The table lists the minimum direct gaps of 8 crystals that contain zirconium, calculated with PBE0@PBE in GPAW 26.7.0. Crystal structures were relaxed beforehand with PBEsol. Mean atomic masses are derived from the formulae and do not result from the calculations.

```
crystal      structure  minimum direct gap (eV)  mean atomic mass (u)
ZrO2          P4_2/mnm                      6.4                 41.07
Ba4Zr3SnO12     P4/mmm                      5.5                 56.68
ZrHfW2N4O4          Cm                      3.4                 63.12
ZrO2              Pbcn                      6.6                 41.07
Zr3HfSe8         P-43m                      2.2                 90.33
ZrO2              I4/m                      7.0                 41.07
ZrGeO4          I4_1/a                      6.9                 37.98
BaCaZrHfO6        Pmmm                      6.0                 54.31
```

Among the listed crystals, minimum direct gap is largest for ZrO2 (I4/m) (7.0 eV) and smallest for Zr3HfSe8 (2.2 eV). Crystals with a larger minimum direct gap tend to have a lower mean atomic mass. Compared with ZrGeO4, ZrO2 (I4/m) has a larger minimum direct gap (7.0 eV against 6.9 eV), while its mean atomic mass is higher (41.07 u against 37.98 u). Averaged over the 3 crystals that contain hafnium, the minimum direct gap is 3.9 eV. The other crystals average 6.5 eV.